For 11 crystals that contain niobium, the table gives the bulk modulus, mean nearest-neighbour distance and formation energy. These are calculated values, obtained with PBEsol in VASP.

```
crystal     structure  bulk modulus (GPa)  mean nearest-neighbour distance (Å)  formation energy (eV/atom)
NbTlO4           Cmmm              154.85                               2.0147                       -1.88
NbGa2          P6/mmm              143.73                               2.6267                       -0.17
NbSi             Cmcm              197.93                               2.4944                       -0.65
Li2NbAgS4       P-42m               15.57                               2.3670                       -0.92
NbRu3      Cu3Au type              297.67                               2.7224                       -0.12
TaNbP4             Cm              171.87                               2.4463                       -0.78
NbAg           P4/mmm              166.42                               2.7389                        0.23
NbIrRu2        P4/mmm              315.54                               2.7284                       -0.34
TiNbPb2O6      P4/mmm              190.52                               2.1310                       -2.27
Ba2ZrNbO6      P4/mmm              173.08                               2.2230                       -3.17
Nb2Al3Ni     P6_3/mmc              167.98                               2.5490                       -0.52
```

Looking down the table, you will see that a larger mean nearest-neighbour distance mostly comes with a higher formation energy, although not in every case. A case that breaks the pattern is NbTlO4. Its formation energy of -1.88 eV/atom is higher than the -3.17 eV/atom of Ba2ZrNbO6, and yet its mean nearest-neighbour distance, at 2.0147 Å, is smaller than the 2.2230 Å of Ba2ZrNbO6. The highest formation energy in the table belongs to NbAg, at 0.23 eV/atom. At the other end, Ba2ZrNbO6 has the lowest formation energy, at -3.17 eV/atom. Averaged over the 3 crystals that contain oxygen, the formation energy is -2.44 eV/atom, compared with -0.41 eV/atom for the rest.